### Volume per atom and density of states near the Fermi level across crystals that contain iridium

For 11 crystals that contain iridium, the volume per atom and density of states near the Fermi level were calculated with LDA using SIESTA, and the results are collected below.

| crystal | structure | volume per atom (Å³) | DOS within 0.2 eV of the Fermi level (states/eV per atom) |
|---|---|---|---|
| NiIrSi4 | R-3m | 13.98 | 0.22 |
| BaIr2B2 | I4/mmm | 16.88 | 0.24 |
| Ni3IrSi3Ge | Pm | 12.57 | 0.27 |
| GaCu2Ir | Heusler | 12.47 | 0.43 |
| Ta3Ir | Pm-3n | 16.35 | 0.46 |
| Ba2IrO4 | I4/mmm | 14.68 | 0.49 |
| Ir3Ru3W2 | P-6m2 | 13.85 | 0.50 |
| SrIrPb2O6 | Fm-3m | 14.53 | 0.55 |
| In3Ir2 | P-3m1 | 18.84 | 0.58 |
| CrIr3 | Cu3Au type | 13.17 | 0.71 |
| IrRu | P-3m1 | 13.52 | 0.94 |

In this table, the volume per atom and the density of states near the Fermi level show no clear relation. Of all the crystals listed, In3Ir2 comes out with the largest volume per atom (18.84 Å³), while GaCu2Ir has the smallest (12.47 Å³).